Calculated ionisation energy and minimum direct gap for films that contain oxygen

Here we have 8 films that contain oxygen, and for each one the ionisation energy and minimum direct gap were calculated with vdW-DF-cx, using VASP. Before any of this, the structures had been relaxed with a different method, PBEsol.

\begin{tabular}{lrrrr}
\hline
crystal & crystal structure & film & ionisation energy (eV) & minimum direct gap (eV) \\
\hline
SiO2(100) & rutile & 4.2 Å & 9.00 & 4.81 \\
SiGeO4(010) & P2\_1/c & 4.3 Å & 8.78 & 3.23 \\
TiGeO4(010) & Cmmm & 16.1 Å & 7.73 & 1.06 \\
TiO2(10-11) & P3\_221 & 3.9 Å & 7.49 & 2.65 \\
SnO2(001) & rutile & 8.0 Å & 6.55 & 0.59 \\
ZrO2(100) & P4\_2/nmc & 3.6 Å & 6.23 & 3.64 \\
LaBiO4(001) & – & 10 Å, O at the surface & 5.87 & 0.67 \\
Cu2O(111) & Pn-3m & 9.8 Å & 4.93 & 0.57 \\
\hline
\end{tabular}

Of all the crystals here, the ionisation energy is highest for SiO2(100) (9.00 eV) and lowest for Cu2O(111) (4.93 eV). The minimum direct gap and the ionisation energy go the same way on the whole, in that the larger the one, the higher the other, as a rule rather than without fail. The tendency does not hold for every pair. ZrO2(100) has the larger minimum direct gap (3.64 eV against 1.06 eV for TiGeO4(010)), yet its ionisation energy of 6.23 eV is lower than that of TiGeO4(010), at 7.73 eV.